For 15 crystals that contain phosphorus, the mean nearest-neighbour distance, formation energy, bulk modulus and elastic constant C11 were calculated with PET-OMAD-S using UPET, and the results are collected in the table below.

```json
[
  {"crystal": "K4PCl", "structure": "R-3m", "mean nearest-neighbour distance (Å)": 3.17, "formation energy (eV/atom)": -0.7476, "bulk modulus (GPa)": 9.8, "C11 (GPa)": 21.0},
  {"crystal": "Y3ZnTlP4", "structure": "P-43m", "mean nearest-neighbour distance (Å)": 2.62, "formation energy (eV/atom)": -0.7569, "bulk modulus (GPa)": 42.7, "C11 (GPa)": 63.9},
  {"crystal": "Ga2In4Sb5P", "structure": "P3m1", "mean nearest-neighbour distance (Å)": 2.66, "formation energy (eV/atom)": -0.0819, "bulk modulus (GPa)": 45.3, "C11 (GPa)": 73.2},
  {"crystal": "Ba2Cu2SbP", "structure": "P-6m2", "mean nearest-neighbour distance (Å)": 2.78, "formation energy (eV/atom)": -0.6828, "bulk modulus (GPa)": 52.8, "C11 (GPa)": 99.5},
  {"crystal": "Al2Ga2Sb3P", "structure": "P3m1", "mean nearest-neighbour distance (Å)": 2.54, "formation energy (eV/atom)": -0.1673, "bulk modulus (GPa)": 55.3, "C11 (GPa)": 95.2},
  {"crystal": "La2Be3P4", "structure": "P-6m2", "mean nearest-neighbour distance (Å)": 2.29, "formation energy (eV/atom)": -0.6271, "bulk modulus (GPa)": 59.3, "C11 (GPa)": 98.0},
  {"crystal": "Be2Pb2As3P", "structure": "R3m", "mean nearest-neighbour distance (Å)": 2.38, "formation energy (eV/atom)": 0.1001, "bulk modulus (GPa)": 59.3, "C11 (GPa)": 101.3},
  {"crystal": "Ga2InAs2P", "structure": "P3m1", "mean nearest-neighbour distance (Å)": 2.44, "formation energy (eV/atom)": -0.2584, "bulk modulus (GPa)": 62.6, "C11 (GPa)": 108.2},
  {"crystal": "AlGa2In3P6", "structure": "P31m", "mean nearest-neighbour distance (Å)": 2.41, "formation energy (eV/atom)": -0.2956, "bulk modulus (GPa)": 70.6, "C11 (GPa)": 116.7},
  {"crystal": "Ga2AsP", "structure": "I-42d", "mean nearest-neighbour distance (Å)": 2.38, "formation energy (eV/atom)": -0.3560, "bulk modulus (GPa)": 71.0, "C11 (GPa)": 107.6},
  {"crystal": "AlGa2AsP2", "structure": "P3m1", "mean nearest-neighbour distance (Å)": 2.37, "formation energy (eV/atom)": -0.4119, "bulk modulus (GPa)": 74.7, "C11 (GPa)": 138.5},
  {"crystal": "Al8SbAsP6", "structure": "R3m", "mean nearest-neighbour distance (Å)": 2.39, "formation energy (eV/atom)": -0.4666, "bulk modulus (GPa)": 75.8, "C11 (GPa)": 130.1},
  {"crystal": "Ta5P6", "structure": "P6_3/mcm", "mean nearest-neighbour distance (Å)": 2.49, "formation energy (eV/atom)": -0.6272, "bulk modulus (GPa)": 105.9, "C11 (GPa)": 189.4},
  {"crystal": "AlGa3P2N2", "structure": "P3m1", "mean nearest-neighbour distance (Å)": 2.05, "formation energy (eV/atom)": -0.3323, "bulk modulus (GPa)": 109.2, "C11 (GPa)": 169.4},
  {"crystal": "SrPd2P2", "structure": "I4/mmm", "mean nearest-neighbour distance (Å)": 2.52, "formation energy (eV/atom)": -0.8981, "bulk modulus (GPa)": 113.0, "C11 (GPa)": 174.2}
]
```

- The highest elastic constant C11 in the table belongs to Ta5P6, at 189.4 GPa, while the lowest is that of K4PCl, at 21.0 GPa.
- A tendency can be observed for the elastic constant C11 to be higher in crystals whose bulk modulus is higher, though not without exceptions.
- Al2Ga2Sb3P departs from this tendency: its bulk modulus is higher than that of Ba2Cu2SbP (55.3 GPa against 52.8 GPa), yet its elastic constant C11 is lower (95.2 GPa against 99.5 GPa).